Elastic constant C12 and transverse speed of sound for a set of crystals of space group P4/mmm that contain sulfur

We calculated the elastic constant C12 and transverse speed of sound for 11 crystals of space group P4/mmm that contain sulfur using PET-OMat-S in UPET, and the results are gathered in the table. No calculation is behind the mean atomic mass. It is fixed by the composition given in the formula. A word of caution: whether all of these crystals can be made is not something these calculations show. Some of them have never left the paper.

| crystal | mean atomic mass (u) | C12 (GPa) | transverse speed of sound (km/s) |
|---|---|---|---|
| HgSnTeS | 120 | 37 | 1.612 |
| LaCrSO2 | 51 | 131 | 3.495 |
| Pb2TeS | 144 | 49 | 1.732 |
| GeSnS2 | 64 | 58 | 2.421 |
| CsLaSn2S6 | 70 | 51 | 2.265 |
| MgPbS2 | 74 | 54 | 2.550 |
| PbSnS2 | 98 | 59 | 2.055 |
| Sn2TeS | 99 | 52 | 1.913 |
| Ge2TeS | 76 | 55 | 2.401 |
| Cd2TeS | 96 | 38 | 2.011 |
| SrCaS2 | 48 | 37 | 3.368 |

Crystals with a higher transverse speed of sound tend to have a lower mean atomic mass, though the trend has exceptions. LaCrSO2 runs against this trend. Its transverse speed of sound is higher than that of SrCaS2 (3.495 km/s against 3.368 km/s), yet its mean atomic mass is higher (51 u against 48 u). For the 5 entries that contain tellurium, the transverse speed of sound averages 1.934 km/s. For all other entries the average is 2.692 km/s.